The table that follows reports the Fermi velocity and Poisson's ratio of 6 elemental crystals, each calculated with PBE+D3(BJ) in VASP.

| crystal | structure | mean Fermi velocity (×10⁵ m/s) | Poisson's ratio |
|---|---|---|---|
| S | Pm-3m | 14.9 | 0.4025 |
| In | I4/mmm | 14.9 | 0.4484 |
| Cu | fcc | 11.0 | 0.3334 |
| As | Pm-3m | 16.0 | 0.2900 |
| Sb | hcp | 11.3 | 0.3317 |
| Al | fcc | 14.3 | 0.3214 |

The values of the Poisson's ratio span from 0.2900, found for As, to 0.4484, found for In. No clear connection between the Poisson's ratio and the Fermi velocity emerges from these values.